For 13 point defects in crystals that contain gallium, the table shows change in volume per atom, distance to the site's neighbours and substitution energy. These are results of LDA calculations run in CP2K 2026.2.

```
crystal      crystal structure                      defect  change in volume (%)  mean distance to neighbours (Å)  substitution energy (eV)
AlGaInP3                  P3m1  Si-doped, cell of 36 atoms                 -0.30                            2.300                       1.8
GaIn3Se2S2                P3m1  As-doped, cell of 32 atoms                 -0.76                            2.583                       1.8
Al2GaInP4                P-42m  Pb-doped, cell of 32 atoms                  0.87                            2.608                       1.7
GaIn2SeS3                 P3m1  Sb-doped, cell of 28 atoms                  1.04                            2.746                       1.3
GaIn5As5P                 P3m1  Ge-doped, cell of 36 atoms                 -0.08                            2.560                       1.1
GaIn3Te2Se2               P3m1  Pb-doped, cell of 32 atoms                  0.66                            2.810                       1.1
GaIn2P3                   P3m1  Cd-doped, cell of 24 atoms                 -0.44                            2.484                       1.0
Ga2CuAsSe2               I-4m2  Ge-doped, cell of 54 atoms                 -0.08                            2.360                       0.8
Ga2InBi2Sb                P3m1  Pb-doped, cell of 24 atoms                  2.81                            2.934                       0.6
Ga3Sb2As                  P3m1  Zn-doped, cell of 24 atoms                 -0.76                            2.506                       0.3
GaAl3N4                     Pm  Sc-doped, cell of 32 atoms                  2.11                            2.024                       0.1
GaInSbP                   P3m1  Cd-doped, cell of 36 atoms                 -0.87                            2.639                       0.1
Ga3P2N                    P3m1   O-doped, cell of 24 atoms                  3.06                            2.309                      -2.0
```

Knowing the change in volume per atom of a crystal in this table says little about its substitution energy.

Only neutral defects are considered. Atoms added or removed are exchanged with the pure elements.